Surface energy and band gap of films with (11-20) faces

The values below are calculated with PBEsol in GPAW and cover the surface energy and band gap of 12 films with (11-20) faces.

```
crystal	crystal structure	film	surface energy (J/m²)	band gap (eV)
Ti4AlCdC2(11-20)	P-6m2	4.6 Å	2.5	0.000
AgAu2(11-20)	P-3m1	4.3 Å	1.3	0.000
FeCo2(11-20)	P-3m1	3.7 Å	2.8	0.000
MnCoNi(11-20)	P3m1	3.6 Å	2.9	0.000
GeSn3C2(11-20)	P3m1	5.7 Å	0.5	0.000
NbN(11-20)	WC type	8.8 Å	3.2	0.000
Hf2P2S(11-20)	P-3m1	7.5 Å	0.7	0.000
Al4CdPt(11-20)	R-3m	8.5 Å	1.2	0.000
GeSn2C(11-20)	R3m	5.9 Å	0.4	0.172
B2PN(11-20)	P3m1	10.1 Å	0.0	0.384
Al2AsP(11-20)	P3m1	3.9 Å	0.7	2.042
Ba2CaF6(11-20)	P-3m1	4.2 Å	0.4	5.827
```

The surface energy ranges from 0.0 J/m² for B2PN(11-20) to 3.2 J/m² for NbN(11-20). The data show a broad trend in which the surface energy is lower where the band gap is larger. Compared with GeSn2C(11-20), Al2AsP(11-20) has a larger band gap (2.042 eV against 0.172 eV) but a higher surface energy (0.7 J/m² against 0.4 J/m²), contrary to the trend.